Crystals of space group Cm that contain selenium: heat capacity at 300 K, longitudinal speed of sound, Debye temperature and Grüneisen parameter

What we had here were 12 crystals of space group Cm that contain selenium, and for each of them we calculated the heat capacity at 300 K, longitudinal speed of sound, Debye temperature and Grüneisen parameter with PET-OMAD-S, using UPET. The calculations said nothing about whether all of these crystals can be made. A few of them exist only on paper.

| crystal | isobaric heat capacity at 300 K (J/(K·mol of atoms)) | longitudinal speed of sound (km/s) | elastic Debye temperature (K) | Grüneisen parameter at 300 K |
|---|---|---|---|---|
| Tl2Bi2TeSe3 | 25.4 | 2.7 | 156.50 | 1.722 |
| Tl2Bi2Te3Se | 25.4 | 2.5 | 144.63 | 1.543 |
| Na2In2Se3S | 24.8 | 3.9 | 259.99 | 1.601 |
| Cd4Te3Se | 24.3 | 3.2 | 157.82 | 0.466 |
| Cd2TeSe | 24.3 | 3.3 | 164.68 | 0.440 |
| Cd4Se3S | 23.9 | 3.6 | 183.17 | 0.352 |
| Cd2SeS | 23.7 | 3.8 | 193.07 | 0.428 |
| Mg4Te3Se | 23.5 | 3.7 | 187.92 | 0.522 |
| Cd4SeS3 | 23.4 | 4.0 | 202.87 | 0.346 |
| MgZnSe2 | 23.4 | 4.3 | 240.96 | 0.490 |
| Mg2TeSe | 23.3 | 3.9 | 199.37 | 0.304 |
| Mg3ZnSe4 | 23.3 | 4.3 | 229.22 | 0.495 |

When we split the table, the 6 crystals that contain tellurium averaged a longitudinal speed of sound of 3.2 km/s and the rest one of 4.0 km/s. Crystals whose longitudinal speed of sound was higher usually had a Debye temperature that was higher as well, with some exceptions. An exception we marked was Mg3ZnSe4. Its longitudinal speed of sound of 4.3 km/s was higher than the 3.9 km/s of Na2In2Se3S, but its Debye temperature of 229.22 K came out lower than the 259.99 K of Na2In2Se3S.